**Gap between filled and empty levels, change in volume per atom and maximum atomic spin moment of manganese-doped crystals**

Calculated gap between filled and empty levels, change in volume per atom and maximum atomic spin moment for 10 manganese-doped crystals (r2SCAN, the unnamed code).

| crystal | crystal structure | defect | gap between filled and empty levels (eV) | change in volume (%) | max. spin moment of an atom (μB) |
|---|---|---|---|---|---|
| Si3N4 | P6_3/m | Mn-doped, cell of 42 atoms | 0.45 | 1.045 | 2.41 |
| Ge3N4 | P6_3/m | Mn-doped, cell of 42 atoms | 0.34 | 0.172 | 2.51 |
| LaYCuAuO4 | P-6m2 | Mn-doped, cell of 48 atoms | 0.59 | 0.332 | 3.29 |
| GaN | zinc blende | Mn-doped, cell of 32 atoms | 0.00 | 0.384 | 3.47 |
| SiGe4 | I-4m2 | Mn-doped, cell of 30 atoms | 0.00 | 0.759 | 3.62 |
| GaSb | zinc blende | Mn-doped, cell of 32 atoms | 0.00 | 0.147 | 4.22 |
| CdSiP2 | I-42d | Mn-doped, cell of 40 atoms | 1.39 | -0.653 | 4.26 |
| ZnS | P6_3mc | Mn-doped, cell of 36 atoms | 2.32 | 0.631 | 4.32 |
| CdSe | wurtzite | Mn-doped, cell of 36 atoms | 1.02 | -0.706 | 4.46 |
| GaInTe2 | I4/mcm | Mn-doped, cell of 32 atoms | 0.00 | -1.849 | 5.22 |

The change in volume per atom broadly runs against the maximum atomic spin moment: a larger maximum atomic spin moment usually comes with a smaller change in volume per atom. The trend fails for Mn-doped SiGe4 and Mn-doped Ge3N4. Although the maximum atomic spin moment of Mn-doped SiGe4 is larger (3.62 μB, against 2.51 μB), its change in volume per atom is larger, at 0.759 % against 0.172 %. A further case: maximum atomic spin moment is 4.32 μB for Mn-doped ZnS and 3.29 μB for Mn-doped LaYCuAuO4, so Mn-doped ZnS has the larger maximum atomic spin moment. Even so, the change in volume per atom of Mn-doped ZnS (0.631 %) is larger than that of Mn-doped LaYCuAuO4 (0.332 %). Mn-doped CdSiP2 and Mn-doped ZnS have nearly the same maximum atomic spin moment (4.26 μB and 4.32 μB) but clearly different changes in volume per atom (-0.653 % and 0.631 %).